Computed formation energy and density of states near the Fermi level across crystals of two elements

Here we compare formation energy and density of states near the Fermi level for 15 crystals of two elements. The values come from calculations with PBEsol, run in GPAW 26.7.0. The formula fixes the mean atomic mass. It is not an output of the calculations.

```
crystal              formation energy (eV/atom)  mean atomic mass (u)  DOS within 0.2 eV of the Fermi level (states/eV per atom)
TiV2 (cubic Laves)                         0.09                    50                                                       2.65
CaLi2 (cubic Laves)                       -0.02                    18                                                       0.86
BiTe3 (R3m)                                0.03                   148                                                       0.68
Ge5Pb3 (P3m1)                              0.23                   123                                                       0.33
TaP4 (C2/c)                               -0.38                    61                                                       0.37
Zr3O (R-3c)                               -1.50                    72                                                       0.44
Li2Cl3 (R-3c)                             -1.30                    24                                                       1.11
Si9C (Imm2)                                0.11                    26                                                       0.04
Ta3Ga (Pm-3n)                             -0.09                   153                                                       1.40
LiAl7 (P-6m2)                              0.00                    24                                                       0.38
VIr3 (Cu3Au type)                         -0.48                   157                                                       0.57
ZrV9 (P-6m2)                               0.34                    55                                                       1.78
HfCu (WC type)                             0.18                   121                                                       0.95
NbMo (R-3m)                                0.27                    94                                                       0.90
YNb (R-3m)                                 0.49                    91                                                       1.25
```

Compare formation energy with density of states near the Fermi level. No clear pattern emerges in this table. The highest formation energy belongs to YNb (0.49 eV/atom). The lowest formation energy belongs to Zr3O (-1.50 eV/atom).